In this example we consider 9 point defects in crystals that contain niobium. For each of them the density of states near the Fermi level, maximum shift of a host atom and outward shift of the neighbours were calculated at the r2SCAN level using the unnamed plane-wave code, and the results are collected in the following table.

| crystal | crystal structure | defect | DOS within 0.4 eV of the Fermi level (states/eV per atom) | max. shift of a host atom (Å) | mean outward shift of neighbours (Å) |
|---|---|---|---|---|---|
| TaNbW2S8 | – | Ta-on-W antisite, sheet, cell of 36 atoms | 0.4 | 0.068 | 0.04 |
| TaNb7As2P6 | Cm | As vacancy (next to 6 Nb), cell of 31 atoms | 0.3 | 0.056 | -0.01 |
| NbAl6W | P4/mmm | Nb-on-Al antisite (next to 8 Al, 2 Nb and 2 W), cell of 32 atoms | 0.4 | 0.137 | 0.01 |
| TaNbC2 | R-3m | Ta-on-Nb antisite, cell of 28 atoms | 0.3 | 0.022 | -0.02 |
| YNbBe2Si2 | P-3m1 | Be-on-Si antisite, cell of 24 atoms | 0.3 | 0.067 | -0.06 |
| TiNb | Cmmm | Ti-on-Nb antisite, cell of 32 atoms | 1.6 | 0.139 | 0.04 |
| ZrHfNbN3 | Imm2 | Zr vacancy, cell of 29 atoms | 0.3 | 0.177 | 0.07 |
| TaNb3VN5 | P3m1 | Nb vacancy (site 3 of 3), cell of 39 atoms | 0.2 | 0.162 | 0.07 |
| TiNbC | P3m1 | C vacancy, cell of 26 atoms | 0.7 | 0.110 | 0.08 |

There is a general tendency for the maximum shift of a host atom to be larger where the outward shift of the neighbours is larger. The trend does not hold for the C vacancy in TiNbC and the Ti-on-Nb antisite in TiNb. Although the outward shift of the neighbours of the C vacancy in TiNbC is larger (0.08 Å compared with 0.04 Å), its maximum shift of a host atom of 0.110 Å is smaller than the 0.139 Å of the Ti-on-Nb antisite in TiNb. The outward shift of the neighbours ranges from -0.06 Å for the Be-on-Si antisite in YNbBe2Si2 to 0.08 Å for the C vacancy in TiNbC.